For 8 crystals that contain hafnium we calculated the effective electron mass and band gap with AM05 in VASP 6.6.1, and the table collects the results. The geometry of each crystal comes from an earlier relaxation with r2SCAN.

```
crystal     structure  electron mass (mₑ)  band gap (eV)
HfSnS4           Imma               0.202          0.375
BaCaHf2O6      P4/mmm               0.479          3.598
Hf2SiSnO8       I-4m2               0.549          3.567
BaSrHfTiO6       Pmmm               0.633          2.334
Hf3Ge3N8           C2               0.684          1.785
HfTi2Pb3O9       Cmmm               0.718          2.066
SrHfAl2O6       I-42m               1.158          3.235
HfWO5              C2               2.092          2.382
```

If you scan the effective electron mass column, the top value belongs to HfWO5 with 2.092 mₑ and the bottom value to HfSnS4 with 0.202 mₑ. The effective electron mass and the band gap seem unrelated for these crystals, at least in any way the table makes clear.

Keep in mind that AM05 usually gives band gaps smaller than measured.